In this section we compare 10 crystals of space group R3m. With PBEsol+D3(BJ) in VASP, we calculate their band gap, density and lattice parameter a, which the table lists. The mean atomic mass does not come from the calculations. It follows directly from the chemical formula.

| crystal | band gap (eV) | density (g/cm³) | a (Å) | mean atomic mass (u) |
|---|---|---|---|---|
| MgZnO2 | 1.649 | 4.347 | 3.213 | 30 |
| In2SeS | 0.487 | 5.434 | 3.889 | 85 |
| LiAlSe2 | 0.887 | 3.654 | 3.923 | 48 |
| AlCuSe2 | 0.000 | 4.952 | 3.923 | 62 |
| AlInAsP | 0.818 | 4.392 | 4.036 | 62 |
| In2TeSe | 0.200 | 6.007 | 4.112 | 109 |
| In2AsP | 0.151 | 5.355 | 4.189 | 84 |
| AlInSbAs | 0.000 | 5.052 | 4.276 | 85 |
| ZnCdAsCl | 0.000 | 4.687 | 4.327 | 72 |
| Hg2TeSe | 0.000 | 8.220 | 4.428 | 152 |

The lattice parameter a and the band gap mostly move in opposite directions: a larger lattice parameter a usually comes with a smaller band gap. In2TeSe does not follow this trend. Its lattice parameter a is larger than that of AlCuSe2 (4.112 Å against 3.923 Å), but its band gap is larger (0.200 eV against 0.000 eV).

Compared with measurements, band gaps from PBEsol+D3(BJ) usually come out smaller.